Calculated density, Poisson's ratio, Young's modulus and bulk modulus of crystals that contain molybdenum

Calculated values of density, Poisson's ratio, Young's modulus and bulk modulus for 7 crystals that contain molybdenum are collected in the table. The calculations used MACE-MPA-0 in MACE.

| crystal | structure | density (g/cm³) | Poisson's ratio | Young's modulus (GPa) | bulk modulus (GPa) |
|---|---|---|---|---|---|
| Hf2Nb2MoC5 | R-3m | 9.934 | 0.26 | 441 | 301 |
| Ni2RuMo | Pmmm | 10.107 | 0.33 | 264 | 255 |
| CuPtRuMo9 | P4mm | 11.079 | 0.43 | 95 | 230 |
| Ag3Ru3Mo2 | Amm2 | 10.839 | 0.36 | 129 | 153 |
| TiMoN2 | R-3m | 7.200 | 0.32 | 301 | 278 |
| Ta2MoN3 | P3 | 12.435 | 0.37 | 188 | 246 |
| Nb2V2MoC5 | R-3m | 7.171 | 0.28 | 423 | 323 |

Of the crystals in the table, Nb2V2MoC5 has the highest bulk modulus, 323 GPa, and Ag3Ru3Mo2 the lowest bulk modulus, 153 GPa. In most cases, the bulk modulus is higher where the Young's modulus is higher. Compare Hf2Nb2MoC5 with Nb2V2MoC5: Hf2Nb2MoC5 has the higher Young's modulus, 441 GPa against 423 GPa, and still its bulk modulus (301 GPa) is lower than that of Nb2V2MoC5 (323 GPa). On average, the bulk modulus is 213 GPa for the 3 crystals that contain ruthenium and 287 GPa for the others.